I calculated the density of states near the Fermi level, volume per atom and density of 13 crystals of two elements with AM05 in VASP, and the table below lists the results.

```
crystal   structure  DOS within 0.2 eV of the Fermi level (states/eV per atom)  volume per atom (Å³)  density (g/cm³)
Li5Y         P6/mmm                                                        0.8                  21.7              1.6
AlCu      CsCl type                                                        0.3                  12.9              5.8
ZnGa4        P4/nbm                                                        0.4                  17.6              6.5
RuO2         rutile                                                        0.6                  10.3              7.2
FeTe2          Pnnm                                                        0.1                  20.3              8.5
ZnNi         P4/mmm                                                        0.3                  11.5              9.0
AgMo         P4/nmm                                                        0.8                  16.2             10.5
PtSi           Pnma                                                        0.2                  14.8             12.5
Ni3Pt    Cu3Au type                                                        1.7                  11.6             13.3
AlRe2        I4/mmm                                                        0.4                  14.0             15.8
AgPt           R-3m                                                        0.4                  15.5             16.2
YPt5         P6/mmm                                                        0.7                  17.6             16.7
Re3B           Cmcm                                                        0.5                  12.2             19.4
```

I checked whether the density tracks the volume per atom, and in this set it does not in any clear way. I use the relation density = mean atomic mass / volume per atom. Taking u and Å³, the factor 1.6605 converts the result to g/cm³.